Table of lattice parameter b, mean nearest-neighbour distance and formation energy for crystals of space group Pm that contain tellurium

We calculate the lattice parameter b, mean nearest-neighbour distance and formation energy of 9 crystals of space group Pm that contain tellurium. We use rev-vdW-DF2 and run the calculations in VASP 6.6.1. The table below shows the results. The mean atomic mass is not a calculated result. It follows from the formula alone. These results say nothing about whether each crystal can be made. Some of the crystals exist only on paper.

```
crystal          b (Å)  mean nearest-neighbour distance (Å)  mean atomic mass (u)  formation energy (eV/atom)
GeBiSbTe4        4.318                                 3.00                 130.5                     −0.1410
ScGeSbTe3Se      4.118                                 2.83                 100.2                     −0.5565
Sc2Ge2Sb2Te3Se5  4.014                                 2.74                  89.7                     −0.6655
Mo4Te5Se3        3.447                                 2.62                 104.9                     −0.3969
WMo3Te5Se3       3.446                                 2.62                 112.2                     −0.3583
Nb4Te5S3         3.527                                 2.61                  92.2                     −0.6955
PdPtTe2S2        3.848                                 2.54                 103.5                     −0.3594
ReMo3Te2SeS5     3.269                                 2.47                  80.7                     −0.6208
Mo4Te3Se3O2      3.247                                 2.37                  86.3                     −0.6549
```

The lattice parameter b ranges from 3.247 Å for Mo4Te3Se3O2 to 4.318 Å for GeBiSbTe4. The table shows a trend. The mean nearest-neighbour distance is usually larger in crystals whose lattice parameter b is larger. An exception is PdPtTe2S2 against WMo3Te5Se3: PdPtTe2S2 has the larger lattice parameter b of the two (3.848 Å against 3.446 Å), yet its mean nearest-neighbour distance of 2.54 Å is smaller than that of WMo3Te5Se3 (2.62 Å). Group the crystals. Those that contain germanium (3 of them) average 4.150 Å in lattice parameter b. The remaining ones average 3.464 Å.